**Crystals that contain nitrogen: computed Young's modulus and bulk modulus**

For 15 crystals that contain nitrogen, Young's modulus and bulk modulus were calculated with PET-OMAD-S in UPET 0.3.1. The table sums up what came out.

```json
[
  {"crystal": "Nb8CN5", "structure": "C222", "Young's modulus (GPa)": 350.38, "bulk modulus (GPa)": 265.00},
  {"crystal": "GaIn2As2N", "structure": "Imm2", "Young's modulus (GPa)": 83.69, "bulk modulus (GPa)": 73.41},
  {"crystal": "Al3Ga3P5N", "structure": "Pmm2", "Young's modulus (GPa)": 123.67, "bulk modulus (GPa)": 90.44},
  {"crystal": "Hf4Ta2CN5", "structure": "P-3m1", "Young's modulus (GPa)": 370.65, "bulk modulus (GPa)": 261.04},
  {"crystal": "Zr2Hf2CN3", "structure": "I4/mmm", "Young's modulus (GPa)": 380.84, "bulk modulus (GPa)": 243.04},
  {"crystal": "Zr2HfTa3N6", "structure": "P-62m", "Young's modulus (GPa)": 382.96, "bulk modulus (GPa)": 271.30},
  {"crystal": "Hf3TiNb2N6", "structure": "C2/m", "Young's modulus (GPa)": 370.75, "bulk modulus (GPa)": 257.04},
  {"crystal": "Sc3B2N5", "structure": "C2/m", "Young's modulus (GPa)": 171.92, "bulk modulus (GPa)": 146.01},
  {"crystal": "Ti2NbN2", "structure": "R3m", "Young's modulus (GPa)": 238.67, "bulk modulus (GPa)": 218.88},
  {"crystal": "SiGePbN4", "structure": "I2_12_12_1", "Young's modulus (GPa)": 160.25, "bulk modulus (GPa)": 144.82},
  {"crystal": "Sc4Al3N7", "structure": "C2/m", "Young's modulus (GPa)": 373.52, "bulk modulus (GPa)": 218.96},
  {"crystal": "Hf2VN3", "structure": "P-3m1", "Young's modulus (GPa)": 332.37, "bulk modulus (GPa)": 256.93},
  {"crystal": "ZrTi6N7", "structure": "R-3m", "Young's modulus (GPa)": 397.13, "bulk modulus (GPa)": 268.40},
  {"crystal": "Zr3Hf5C2N6", "structure": "Pm", "Young's modulus (GPa)": 377.58, "bulk modulus (GPa)": 245.97},
  {"crystal": "NaLiN2O6", "structure": "R-3", "Young's modulus (GPa)": 46.17, "bulk modulus (GPa)": 34.94}
]
```

Of all the crystals listed, Zr2HfTa3N6 has the highest bulk modulus (271.30 GPa) and NaLiN2O6 the lowest (34.94 GPa). In most cases a higher bulk modulus goes along with a higher Young's modulus. Nb8CN5 and Zr2Hf2CN3 are a case where it does not hold. Nb8CN5 has 265.00 GPa for bulk modulus and Zr2Hf2CN3 has 243.04 GPa, yet the Young's modulus of Nb8CN5 is lower, at 350.38 GPa against 380.84 GPa. Crystals that contain hafnium (6 of them) average 255.89 GPa in bulk modulus, compared with 162.32 GPa for the remainder.